## Table of density of states near the Fermi level, degree of spin polarisation near the Fermi level and maximum atomic spin moment for crystals that contain oxygen

Below are 7 crystals that contain oxygen. The density of states near the Fermi level, degree of spin polarisation near the Fermi level and maximum atomic spin moment in the table come from PBE+U calculations run in VASP 6.6.1.

```json
[
  {"crystal": "MnO", "structure": "P4_2/mmc", "DOS within 0.2 eV of the Fermi level (states/eV per atom)": 0.211, "degree of spin polarisation (%)": 52.65, "max. spin moment of an atom (μB)": 4.559},
  {"crystal": "GaCuO2", "structure": "P3m1", "DOS within 0.2 eV of the Fermi level (states/eV per atom)": 0.230, "degree of spin polarisation (%)": 48.09, "max. spin moment of an atom (μB)": 0.081},
  {"crystal": "BaVO3", "structure": "cubic perovskite", "DOS within 0.2 eV of the Fermi level (states/eV per atom)": 0.323, "degree of spin polarisation (%)": 100.00, "max. spin moment of an atom (μB)": 1.188},
  {"crystal": "CdCu3O4", "structure": "P3m1", "DOS within 0.2 eV of the Fermi level (states/eV per atom)": 0.393, "degree of spin polarisation (%)": 76.45, "max. spin moment of an atom (μB)": 0.717},
  {"crystal": "VO2", "structure": "P4_2/mnm", "DOS within 0.2 eV of the Fermi level (states/eV per atom)": 0.638, "degree of spin polarisation (%)": 100.00, "max. spin moment of an atom (μB)": 1.191},
  {"crystal": "FeO", "structure": "rock salt", "DOS within 0.2 eV of the Fermi level (states/eV per atom)": 0.645, "degree of spin polarisation (%)": 98.95, "max. spin moment of an atom (μB)": 3.811},
  {"crystal": "MnCoO2", "structure": "R-3m", "DOS within 0.2 eV of the Fermi level (states/eV per atom)": 1.148, "degree of spin polarisation (%)": 100.00, "max. spin moment of an atom (μB)": 4.608}
]
```

There is a tendency for the density of states near the Fermi level to be higher where the degree of spin polarisation near the Fermi level is higher. An exception to this is BaVO3 compared with FeO. Its degree of spin polarisation near the Fermi level is higher (100.00 % against 98.95 %), and still its density of states near the Fermi level (0.323 states/eV per atom) is lower than that of FeO (0.645 states/eV per atom). FeO and MnCoO2 have nearly the same degree of spin polarisation near the Fermi level (98.95 % and 100.00 %), but clearly different densities of states near the Fermi level: 0.645 states/eV per atom and 1.148 states/eV per atom.